# Crystals of space group Cmcm: Poisson's ratio, bulk modulus and minimum optical phonon frequency

Calculations with SevenNet-l3i5 in SevenNet provided the Poisson's ratio, bulk modulus and minimum optical phonon frequency of 9 crystals of space group Cmcm, which are summarized in the table below.

| crystal | Poisson's ratio | bulk modulus (GPa) | min. optical phonon at Γ (cm⁻¹) |
|---|---|---|---|
| SrZnTeO | 0.293 | 46.59 | −124.95 |
| Sb3N5 | 0.304 | 150.68 | 94.54 |
| MgHf2O5 | 0.314 | 149.12 | 63.07 |
| ZnGe2O5 | 0.337 | 166.10 | 92.51 |
| LaTiGe2 | 0.353 | 81.30 | 42.99 |
| YAlGa | 0.358 | 70.16 | 69.09 |
| Hf3Co2Ge3 | 0.375 | 158.26 | 47.35 |
| LaRe2SiC | 0.387 | 200.84 | 78.30 |
| InCuAu | 0.432 | 97.44 | 32.87 |

The bulk modulus and the minimum optical phonon frequency tend to rise together: a higher bulk modulus usually comes with a higher minimum optical phonon frequency. Not every pair follows the rule. For Hf3Co2Ge3 the bulk modulus is 158.26 GPa and for YAlGa it is 70.16 GPa, yet the minimum optical phonon frequency of Hf3Co2Ge3 (47.35 cm⁻¹) is lower than that of YAlGa (69.09 cm⁻¹). The minimum optical phonon frequency ranges from −124.95 cm⁻¹ for SrZnTeO to 94.54 cm⁻¹ for Sb3N5. Imaginary phonon frequencies are reported here as negative values. If the table contains any, the structure in this form is not stable.